Transverse speed of sound, longitudinal speed of sound, bulk modulus and Poisson's ratio of elemental crystals

For 11 elemental crystals, the transverse speed of sound, longitudinal speed of sound, bulk modulus and Poisson's ratio were calculated with SCAN in VASP and collected in the table below.

```
crystal  structure  transverse speed of sound (km/s)  longitudinal speed of sound (km/s)  bulk modulus (GPa)  Poisson's ratio
Ir             fcc                             3.395                                 5.7                 406           0.2274
Fe             fcc                             4.723                                 8.2                 352           0.2507
Ru             fcc                             4.035                                 6.9                 338           0.2448
Mo             bcc                             3.568                                 6.6                 272           0.2937
Ni             fcc                             3.609                                 6.6                 253           0.2909
Ta             bcc                             1.869                                 4.1                 212           0.3708
Fe             bcc                             1.720                                 5.1                 177           0.4352
Ag             fcc                             1.737                                 3.8                 112           0.3696
Zr             fcc                             2.269                                 4.5                  89           0.3324
Al             fcc                             2.819                                 6.2                  80           0.3712
Sn         diamond                             2.031                                 3.6                  42           0.2674
```

Where the bulk modulus was higher, the longitudinal speed of sound was mostly higher too. Not every pair followed it. Ta had a higher bulk modulus than Al (212 GPa against 80 GPa), but a longitudinal speed of sound of 4.1 km/s, which was lower than the 6.2 km/s of Al. The bulk modulus ranged from 42 GPa for Sn to 406 GPa for Ir.